# Band gap and formation energy of crystals of space group P-4m2

For 15 crystals of space group P-4m2, we calculated the band gap and formation energy with WC in GPAW, and the results are gathered in the table below.

| crystal | band gap (eV) | formation energy (eV/atom) |
|---|---|---|
| HfSnO4 | 1.9 | -2.56 |
| GeSnO4 | 0.7 | -1.47 |
| LiInSe2 | 1.2 | -0.83 |
| ZnCdSe2 | 0.7 | -0.61 |
| Al3AgAs2Se2 | 1.0 | -0.50 |
| Al3GaAs2P2 | 1.4 | -0.47 |
| Al3GaAs2N2 | 0.4 | -0.43 |
| CdSnSe2 | 0.2 | -0.29 |
| Fe4Co2SiGe | 0.0 | -0.29 |
| In3AgAs2Se2 | 0.0 | -0.28 |
| Al3GaSb2As2 | 0.8 | -0.27 |
| Al2SbAs | 0.6 | -0.27 |
| SiGe3 | 0.2 | 0.02 |
| Ge3Pb | 0.0 | 0.18 |
| GeSnPb2 | 0.0 | 0.23 |

There is a general tendency for the formation energy to be lower in crystals whose band gap is larger. Compare Al3GaAs2P2 with GeSnO4. Although the band gap of Al3GaAs2P2 (1.4 eV) is larger than that of GeSnO4 (0.7 eV), the formation energy of Al3GaAs2P2 (-0.47 eV/atom) is higher than that of GeSnO4 (-1.47 eV/atom). The highest formation energy in the table belongs to GeSnPb2 (0.23 eV/atom). The lowest formation energy belongs to HfSnO4 (-2.56 eV/atom). Averaged over the 4 crystals that contain tin, the formation energy is -1.02 eV/atom, compared with -0.34 eV/atom for the remaining crystals.